# Calculated volume per atom, band gap and shear modulus for crystals of space group Cmmm

The following volume per atom, band gap and shear modulus of 9 crystals of space group Cmmm were calculated with SIESTA 5.4.2 at the LDA level. With LDA, calculated band gaps usually fall short of measured ones. Densities here are likely slightly too high, because LDA usually gives volumes slightly smaller than measured.

| crystal | volume per atom (Å³) | band gap (eV) | shear modulus (GPa) |
|---|---|---|---|
| Mg3ZnO4 | 9.20 | 3.62 | 120.71 |
| SnSiO4 | 9.86 | 1.96 | 123.93 |
| IrRuO4 | 10.18 | 0.00 | 105.06 |
| GeSnO4 | 10.78 | 0.65 | 73.90 |
| HfGeO4 | 10.81 | 1.41 | 113.74 |
| ScNbO4 | 11.51 | 2.01 | 93.59 |
| NbW | 16.19 | 0.00 | 92.61 |
| Co2IrSn3 | 17.30 | 0.00 | 84.83 |
| Li6IBrCl4 | 17.98 | 5.18 | 23.60 |

In general, the volume per atom is smaller where the shear modulus is higher. Compare ScNbO4 with GeSnO4: the shear modulus is 93.59 GPa against 73.90 GPa, while the volume per atom is 11.51 Å³ against 10.78 Å³, so the volume per atom of ScNbO4 is larger despite its higher shear modulus. The shear modulus barely separates ScNbO4 (93.59 GPa) from NbW (92.61 GPa). The volume per atom does: 11.51 Å³ against 16.19 Å³.